For 8 crystals of four elements we calculated the formation energy, volume per atom and density with PBEsol in VASP 6.6.1. The values are set out in the following table. The mean atomic mass column comes from the formula alone and involves no calculation.

```
crystal      structure  formation energy (eV/atom)  volume per atom (Å³)  mean atomic mass (u)  density (g/cm³)
Cu6Ag6Sn3Sb       Pmm2                        0.04                  16.2                 94.15            9.632
TiMoCN              Pm                       -0.88                   9.8                 42.46            7.167
La2AlFeO6         C2/m                       -2.94                  11.4                 45.66            6.651
Al5Ag2IrRu        Pmm2                        0.13                  18.0                 71.55            6.614
Zr2GaAgO6       P4/mmm                       -1.94                  13.3                 45.60            5.699
Ga3SbAsP            Pm                       -0.24                  23.5                 72.80            5.139
Sc2GaInS6        P-6m2                       -1.11                  21.6                 46.68            3.591
Sc2AlGa3P6        P31m                       -0.53                  22.1                 42.66            3.211
```

The data suggest that the density is generally lower for crystals with a larger volume per atom. This does not hold for every pair. Cu6Ag6Sn3Sb has the larger volume per atom (16.2 Å³ against 11.4 Å³ for La2AlFeO6), yet its density is higher: 9.632 g/cm³ against 6.651 g/cm³. The higher density of Cu6Ag6Sn3Sb follows from its heavier atoms. Its mean atomic mass is 94.15 u, against 45.66 u for La2AlFeO6, which outweighs its larger volume per atom.